**Calculated elastic constant C12, Young's modulus and elastic constant C44 for crystals of space group I-4m2**

Calculations with Stillinger-Weber, performed in LAMMPS, provide the elastic constant C12, Young's modulus and elastic constant C44 of the 14 crystals of space group I-4m2 tabulated below.

```
crystal     C12 (GPa)  Young's modulus (GPa)  C44 (GPa)
ZnCd2S3            34                   90.4      34.31
Zn5TeSe2S2         55                   81.6      31.31
Zn5Se4S            45                   78.5      35.42
ZnCd4TeS4          34                   78.2      30.79
Cd5TeSe2S2         27                   76.8      35.45
Zn7Se2S5           57                   76.0      31.62
Cd2HgSe2S          29                   74.5      33.23
Cd4HgSe5           28                   72.3      32.61
Cd5Te2S3           28                   71.2      33.43
Cd5TeSe4           26                   70.2      32.52
Cd3Te2Se           25                   58.5      26.68
Zn2HgTe2Se         39                   55.2      27.55
Hg5TeSe2S2         37                   49.3      23.23
Zn2HgTe3           31                   47.3      19.51
```

Ordering the crystals by elastic constant C44 shows that the Young's modulus mostly follows. Those with a higher elastic constant C44 usually have a higher Young's modulus. Against this tendency, Cd5Te2S3 has a higher elastic constant C44 than Zn5TeSe2S2 (33.43 GPa and 31.31 GPa) but a lower Young's modulus (71.2 GPa and 81.6 GPa). The Young's modulus decreases monotonically in the series Zn5TeSe2S2 81.6 GPa, Cd5TeSe2S2 76.8 GPa, Hg5TeSe2S2 49.3 GPa, where only one element changes, moving down a group.